## Films with (101) faces compared by electron affinity, band gap and ionisation energy

Each row is one of 12 films with (101) faces, with its calculated electron affinity, band gap and ionisation energy. The method was r2SCAN, and the program was VASP 6.6.1.

```
crystal        crystal structure             film  electron affinity (eV)  band gap (eV)  ionisation energy (eV)
SnO2(101)                 rutile            5.3 Å                     6.2          1.395                   7.592
ZnIn2Se4(101)              I-42m            5.1 Å                     4.8          1.696                   6.495
InTlTe2(101)              I4/mcm           10.9 Å                     3.9          1.132                   5.072
TlS(101)                  I4/mcm            7.7 Å                     3.7          1.534                   5.188
BiVO4(101)                I4_1/a           14.0 Å                     3.6          2.694                   6.300
Bi2TeO2(101)              I4/mmm           11.4 Å                     3.3          0.856                   4.134
SiGe2(101)              I4_1/amd  7.7 Å, H-capped                     3.2          1.499                   4.670
ZrO2(101)               P4_2/nmc            8.8 Å                     2.9          4.181                   7.063
ZrGeO4(101)               I4_1/a           13.3 Å                     2.4          3.977                   6.348
MgF2(101)                 rutile            5.2 Å                     1.9          7.017                   8.882
CaWO4(101)                I4_1/a            9.5 Å                     1.7          4.695                   6.357
Na4SeS(101)               P4/mmm            7.7 Å                     1.4          2.803                   4.160
```

Sort the rows by band gap, and the electron affinity mostly falls. ZnIn2Se4(101) and Bi2TeO2(101) go against this. ZnIn2Se4(101) has the larger band gap (1.696 eV against 0.856 eV) but the larger electron affinity (4.8 eV against 3.3 eV). A further exception: BiVO4(101) has a larger band gap than SiGe2(101) (2.694 eV vs. 1.499 eV), but its electron affinity is larger (3.6 eV vs. 3.2 eV). No crystal in the table exceeds SnO2(101) in electron affinity, at 6.2 eV. None falls below Na4SeS(101), at 1.4 eV.